Calculations with SevenNet-l3i5+D3(BJ) in SevenNet supplied the density, lattice parameter c and mean nearest-neighbour distance shown here for 8 crystals of space group P-31m. Unlike the other columns, the mean atomic mass comes directly from the formula, not from calculation.

| crystal | density (g/cm³) | c (Å) | mean atomic mass (u) | mean nearest-neighbour distance (Å) |
|---|---|---|---|---|
| ZrHf2Se6 | 6.9 | 6.13 | 102.4 | 2.67 |
| InSiTe3 | 5.7 | 7.16 | 105.1 | 2.57 |
| HgSb2O6 | 7.3 | 4.94 | 60.0 | 2.06 |
| Pt2SnS6 | 6.6 | 5.41 | 77.9 | 2.43 |
| Li2ZrF6 | 3.6 | 4.69 | 24.3 | 2.03 |
| HgAs2O6 | 7.0 | 5.04 | 49.6 | 1.92 |
| CdAs2O6 | 5.8 | 4.91 | 39.8 | 1.91 |
| Li2HfF6 | 5.1 | 4.64 | 34.0 | 2.02 |

At 2.67 Å, the mean nearest-neighbour distance of ZrHf2Se6 is the largest listed. CdAs2O6 sits at the other end with 1.91 Å. As a rule, though not always, the entries with a larger mean nearest-neighbour distance also show a higher mean atomic mass.

Li2ZrF6 and HgAs2O6 run against this tendency: Li2ZrF6 has the larger mean nearest-neighbour distance of the two (2.03 Å against 1.92 Å), yet its mean atomic mass is lower (24.3 u against 49.6 u). For HgSb2O6 and Li2ZrF6, the mean nearest-neighbour distance hardly differs (2.06 Å against 2.03 Å), while the mean atomic mass does (60.0 u against 24.3 u).